We consider 7 crystals that contain silver. Their transverse speed of sound and Young's modulus were computed in UPET 0.3.1 at the PET-MAD-S 1.6 level and are listed below. The column for mean atomic mass is taken from the formula alone, not from the calculations.

```
crystal     structure  transverse speed of sound (km/s)  mean atomic mass (u)  Young's modulus (GPa)
LuTa4AgO12        P-1                             2.531                    67                    136
NaScAg2AsP       P321                             2.468                    65                     88
LiAgPdH2         Cmcm                             1.757                    45                     57
AlAg            P-6m2                             1.749                    67                     57
Ag3Pt            Pmmm                             1.558                   130                     86
CuAg2Sn        P2_1/m                             1.503                    99                     60
TlAgS2          I-42d                             1.439                    94                     35
```

The transverse speed of sound and the Young's modulus tend to rise together. Where the transverse speed of sound is higher, the Young's modulus is mostly higher too. Compare LiAgPdH2 and Ag3Pt. The transverse speed of sound of LiAgPdH2 is higher, at 1.757 km/s against 1.558 km/s. Yet its Young's modulus is lower: 57 GPa against 86 GPa. The Young's modulus reaches its maximum for LuTa4AgO12 and its minimum for TlAgS2. The two values are 136 GPa and 35 GPa.